In the following table, 15 crystals that contain selenium are compared by their minimum optical phonon frequency and formation energy, each value calculated with PET-MAD-S 1.6+D3(BJ) in UPET 0.3.1.

| crystal | min. optical phonon at Γ (cm⁻¹) | formation energy (eV/atom) |
|---|---|---|
| MoSe2 (P6_3/mmc) | -27.87 | -0.75 |
| AlGa2InSe4 (P3m1) | 13.07 | -0.70 |
| Hg4Se3S (Pm) | 15.01 | -0.25 |
| In2TeSe (P3m1) | 18.88 | -0.55 |
| H6Se4C13 (P-1) | 19.04 | 0.21 |
| Zn3HgSe2S2 (Pmm2) | 20.06 | -0.76 |
| Ga3InSe3S (P3m1) | 20.17 | -0.69 |
| Al4Te2SeS (P3m1) | 23.15 | -0.63 |
| InSbTe2Se (Cm) | 31.41 | -0.33 |
| ZnSiPbSe4 (I-4) | 40.92 | -0.51 |
| BiAsTe2Se (R3m) | 41.79 | -0.19 |
| Bi6Te3Se4S2 (C2/m) | 42.51 | -0.37 |
| AlCuSeS (Cc) | 64.58 | -0.88 |
| W2SnSe2S4 (Cm) | 66.82 | -0.57 |
| Sn4Se5S3 (P3m1) | 67.84 | -0.49 |

At one end of the range lies Sn4Se5S3, with a minimum optical phonon frequency of 67.84 cm⁻¹. At the other lies MoSe2, with -27.87 cm⁻¹. Comparing formation energy with minimum optical phonon frequency across the table reveals no clear pattern. Close in formation energy (-0.75 eV/atom and -0.76 eV/atom), the crystals MoSe2 and Zn3HgSe2S2 are far apart in minimum optical phonon frequency, at -27.87 cm⁻¹ and 20.06 cm⁻¹. Negative entries in the phonon frequency table denote imaginary frequencies. An imaginary frequency means that the structure is not stable in the form considered here.